For 17 titanium vacancies, the maximum shift of a host atom, defect formation energy and outward shift of the neighbours were calculated with PET-MAD-S 1.6, using UPET, and are collected in the following table.

\begin{tabular}{lrrrrr}
\hline
crystal & crystal structure & defect & max. shift of a host atom (Å) & defect formation energy (eV) & mean outward shift of neighbours (Å) \\
\hline
Ti4NbIr2Re & R-3m & Ti vacancy (14-fold site), cell of 31 atoms & 2.619 & 0.760 & -0.19 \\
PbTiO3 & P4mm & Ti vacancy, cell of 29 atoms & 1.228 & 13.901 & 0.26 \\
Ti3Ir & Pm-3n & Ti vacancy, cell of 31 atoms & 0.411 & 2.431 & -0.03 \\
Ti5Nb3Si8 & Cmmm & Ti vacancy (site 3 of 3), cell of 31 atoms & 0.171 & 1.671 & -0.08 \\
Ti2P & P-62m & Ti vacancy (11-fold site), cell of 26 atoms & 0.165 & 0.883 & -0.01 \\
Ti3TaSi2Ge2 & Pmmm & Ti vacancy (site 1 of 3), cell of 31 atoms & 0.161 & 1.331 & -0.07 \\
Zr3TiN4 & P4/mmm & Ti vacancy, +0.75\% biaxial strain in the (001) plane, cell of 31 atoms & 0.141 & 2.264 & 0.14 \\
TiSi & Pnma & Ti vacancy, cell of 31 atoms & 0.133 & 1.544 & -0.09 \\
ZrTi7N4 & Amm2 & Ti vacancy (site 3 of 4), cell of 23 atoms & 0.113 & 3.508 & 0.11 \\
HfTiSi2 & Pmc2\_1 & Ti vacancy (site 1 of 2), cell of 31 atoms & 0.101 & 3.171 & -0.06 \\
Ti2N & I4\_1/amd & Ti vacancy, cell of 29 atoms & 0.099 & 3.743 & 0.03 \\
ZrHf3Ti4Si8 & Pm & Ti vacancy (site 1 of 4), cell of 31 atoms & 0.098 & 3.192 & -0.06 \\
ZrTiPTe2 & – & Ti vacancy, sheet, cell of 34 atoms & 0.097 & 3.811 & -0.04 \\
Ti4Al2WC3 & R3m & Ti vacancy (site 1 of 4), cell of 39 atoms & 0.091 & 6.118 & 0.03 \\
TiAl4W & Amm2 & Ti vacancy, cell of 35 atoms & 0.090 & 2.220 & -0.04 \\
Hf4TiC5 & R-3m & Ti vacancy, cell of 39 atoms & 0.083 & 9.460 & 0.08 \\
TiC & R-3m & Ti vacancy, +3\% biaxial strain in the (111) plane, cell of 31 atoms & 0.073 & 6.920 & 0.07 \\
\hline
\end{tabular}

Where the defect formation energy is higher, the outward shift of the neighbours is mostly larger too. An exception is seen with the Ti vacancy in ZrTiPTe2 and the Ti vacancy in Zr3TiN4: the Ti vacancy in ZrTiPTe2 has the higher defect formation energy (3.811 eV against 2.264 eV), yet its outward shift of the neighbours (-0.04 Å) is smaller than that of the Ti vacancy in Zr3TiN4 (0.14 Å). The Ti vacancy in HfTiSi2 and the Ti vacancy in Ti2P also depart from the tendency. Of the two, the higher defect formation energy belongs to the Ti vacancy in HfTiSi2 (3.171 eV versus 0.883 eV), whereas the outward shift of the neighbours of the Ti vacancy in HfTiSi2, -0.06 Å, is smaller than the -0.01 Å of the Ti vacancy in Ti2P. For the 3 crystals that contain carbon, the mean defect formation energy is 7.499 eV. For the remaining ones, it is 3.174 eV. Of all crystals listed, the Ti vacancy in PbTiO3 has the highest defect formation energy, at 13.901 eV, and the Ti vacancy in Ti4NbIr2Re the lowest, at 0.760 eV.

All defects are neutral, and the energies given are for atoms exchanged with the pure elements.